## The formation energy, maximum zone-centre phonon frequency without LO shift and c-axis product of resistivity and mean free path of crystals of space group I4/mmm

Here we have 17 crystals of space group I4/mmm. For each one the table gives the formation energy, maximum zone-centre phonon frequency without LO shift and c-axis product of resistivity and mean free path. These are calculated values, from r2SCAN runs in the unnamed plane-wave code.

| crystal | formation energy (eV/atom) | max. phonon at Γ, no LO shift (cm⁻¹) | c-axis product of resistivity and mean free path (×10⁻¹⁶ Ω m²) |
|---|---|---|---|
| WMo2 | 0.00 | 267.4 | 6.702 |
| InCuPd2 | -0.45 | 199.9 | 7.749 |
| W2Mo3 | -0.01 | 249.4 | 7.928 |
| HfTi2CN2 | -1.61 | 636.2 | 8.068 |
| HfTa2C3 | -0.89 | 649.7 | 8.652 |
| TiIr3 | -0.64 | 238.6 | 8.761 |
| Nb2Mo3 | -0.13 | 258.6 | 9.480 |
| CaPd2P2 | -0.93 | 455.5 | 9.574 |
| TaW2 | -0.12 | 213.2 | 11.653 |
| Ta2Ru | -0.33 | 204.2 | 11.720 |
| Nb3CN2 | -0.99 | 660.5 | 13.448 |
| Zr2HfCN2 | -1.71 | 558.2 | 13.720 |
| Pt3W | -0.25 | 181.9 | 15.577 |
| YAg2B2C | -0.14 | 1451.0 | 16.074 |
| HfH2 | -0.53 | 1412.4 | 18.545 |
| LiHf2 | 0.17 | 379.3 | 18.605 |
| Pt2Mo | -0.23 | 169.7 | 31.541 |

In this table, knowing the maximum zone-centre phonon frequency without LO shift of a crystal tells you little about its c-axis product of resistivity and mean free path. The two are not clearly linked. In this set, Pt2Mo has the largest c-axis product of resistivity and mean free path: 31.541 ×10⁻¹⁶ Ω m². WMo2 lies at the other end, with 6.702 ×10⁻¹⁶ Ω m². These results say nothing about whether each crystal can be made. A few of them are known only on paper.